We calculated the elastic constant C33 and elastic constant C12 of 14 crystals of three elements with PBEsol, using the unnamed code. The results are summarized in the table.

| crystal | structure | C33 (GPa) | C12 (GPa) |
|---|---|---|---|
| VWN | R3m | 475.1 | 239.4 |
| SrCdGe | P-6m2 | 50.9 | 36.9 |
| ZrHf3N4 | P4/mmm | 608.4 | 235.0 |
| NiAuSn4 | P4/mmm | 123.5 | 78.0 |
| InCuSe2 | P-4m2 | 81.3 | 35.7 |
| MgCu4P2 | P4_2/mnm | 184.5 | 78.4 |
| TaAl2Ru | I4/mmm | 206.7 | 179.7 |
| WSiC2 | R3m | 461.9 | 139.5 |
| Ta3NbC2 | P3m1 | 502.2 | 163.7 |
| ZnCuS2 | P-4m2 | 107.8 | 57.8 |
| Al5InP6 | P3m1 | 165.4 | 58.6 |
| Ga2InP3 | P6_3mc | 169.5 | 49.5 |
| AgPtBi2 | P-3m1 | 138.1 | 81.9 |
| In2Cu2Au | P3m1 | 232.0 | 99.5 |

On the whole, the elastic constant C12 and the elastic constant C33 rise together: a higher elastic constant C12 mostly goes with a higher elastic constant C33. Compare NiAuSn4 with Ga2InP3: the elastic constant C12 is 78.0 GPa for NiAuSn4 and 49.5 GPa for Ga2InP3, so NiAuSn4 has the higher elastic constant C12. Its elastic constant C33, however, is lower, 123.5 GPa against 169.5 GPa. The highest elastic constant C33 in the table belongs to ZrHf3N4, at 608.4 GPa, and the lowest to SrCdGe, at 50.9 GPa.